The table covers 21 crystals of three elements. Its columns give the density of states near the Fermi level and net spin moment per atom, computed with LDA (VWN) in FLEUR. Structural relaxation was done first, with PBEsol, not with the method used for the values here.

| crystal | DOS within 0.2 eV of the Fermi level (states/eV per atom) | net moment per atom (μB) |
|---|---|---|
| MgCuO2 (R-3m) | 1.36 | 0.0 |
| TiCo4Mo (F-43m) | 1.74 | 0.0 |
| GaCo3Ge2 (P6/mmm) | 0.89 | 0.1 |
| Ti2CrN3 (P-3m1) | 0.52 | 0.3 |
| Co2Cu4Pt (R3m) | 0.80 | 0.5 |
| VFeAs2 (Pmn2_1) | 0.97 | 0.5 |
| ZrCrN2 (P-3m1) | 0.45 | 0.6 |
| Co2RhMo (P3m1) | 1.13 | 0.6 |
| HfCo2Pt2 (I4/mmm) | 0.93 | 0.6 |
| NiReBi (half-Heusler) | 1.93 | 0.6 |
| MgCoO2 (R-3m) | 0.67 | 0.8 |
| Nd2CuO4 (I4/mmm) | 2.97 | 0.8 |
| FeNi6Pt (Fm-3m) | 1.17 | 0.9 |
| Co2Ni2Pt (R3m) | 1.21 | 1.0 |
| Mn3Ni3Sn2 (P4mm) | 0.77 | 1.0 |
| Mn3Rh3Sn2 (P4mm) | 1.02 | 1.0 |
| Fe2Ni3Pt3 (P-4m2) | 0.96 | 1.1 |
| FeNi2Pd (P4/mmm) | 0.84 | 1.1 |
| Fe6NiAg (P-6m2) | 1.58 | 1.2 |
| MnFe2Ni5 (Cmmm) | 1.07 | 1.3 |
| MnFe3Ni4 (P2/m) | 1.04 | 1.4 |

Of all the crystals here, Nd2CuO4 has the highest density of states near the Fermi level: 2.97 states/eV per atom. At the other end sits ZrCrN2, with 0.45 states/eV per atom. Sorting by net spin moment per atom does not sort by density of states near the Fermi level. In this set they seem unrelated. 3 crystals in the table contain copper. Their mean density of states near the Fermi level is 1.71 states/eV per atom. The rest average 1.05 states/eV per atom.